# The mean nearest-neighbour distance, net spin moment per atom and density of states near the Fermi level of films with (010) faces

Calculations with PBE in VASP 6.6.1 have given us the mean nearest-neighbour distance, net spin moment per atom and density of states near the Fermi level of 6 films with (010) faces, which are set out in the table below.

| crystal | crystal structure | film | mean nearest-neighbour distance (Å) | net moment per atom (μB) | DOS within 0.2 eV of the Fermi level (states/eV per atom) |
|---|---|---|---|---|---|
| Al3CoNi2(010) | Cmmm | 18.4 Å | 2.47 | 0.021 | 0.571 |
| Fe5Ni(010) | Cmmm | 18.1 Å | 2.45 | 2.292 | 1.013 |
| FeCo(010) | Cmme | 8.1 Å | 2.41 | 2.210 | 1.102 |
| TaNi2Pd2Si2Ge(010) | – | 12 Å, Ta at the surface | 2.40 | 0.128 | 0.592 |
| CoNi2Ge3(010) | – | 10 Å, Co at the surface | 2.38 | 0.107 | 0.572 |
| MnRuP2(010) | Pmc2_1 | 12.2 Å | 2.25 | 0.178 | 0.611 |

We see no clear relation between the density of states near the Fermi level and the mean nearest-neighbour distance in this table. The mean nearest-neighbour distance ranges from 2.25 Å for MnRuP2(010) up to 2.47 Å for Al3CoNi2(010).